Lattice parameter a and minimum direct gap across a set of crystals of space group R3m that contain phosphorus

Using SIESTA 5.4.2 at the RPBE level, we computed the lattice parameter a and minimum direct gap of 6 crystals of space group R3m that contain phosphorus. The table collects these results. Mind that the mean atomic mass was not calculated in the same sense as the other columns: it is fixed by the chemical formula.

| crystal | a (Å) | mean atomic mass (u) | minimum direct gap (eV) |
|---|---|---|---|
| GaIn3P4 | 4.1945 | 67.3 | 0.39 |
| AlInP2 | 4.0905 | 50.9 | 1.44 |
| GaAlP2 | 3.9329 | 39.7 | 1.80 |
| Al8As5P3 | 4.0315 | 42.7 | 1.91 |
| Al5As3P2 | 4.0294 | 42.2 | 1.98 |
| Al2AsP | 4.0118 | 40.0 | 2.04 |

The minimum direct gap is largest for Al2AsP, at 2.04 eV, and smallest for GaIn3P4, at 0.39 eV. Compare the minimum direct gap with the lattice parameter a: where the first is larger, the second is usually smaller. The tendency does not hold for Al5As3P2 and GaAlP2. The minimum direct gap of Al5As3P2 is larger, 1.98 eV against 1.80 eV, but its lattice parameter a, 4.0294 Å, is larger than that of GaAlP2, 3.9329 Å. Split the table into the 3 crystals that contain arsenic and the rest. The mean minimum direct gap is 1.98 eV in the first group and 1.21 eV in the second.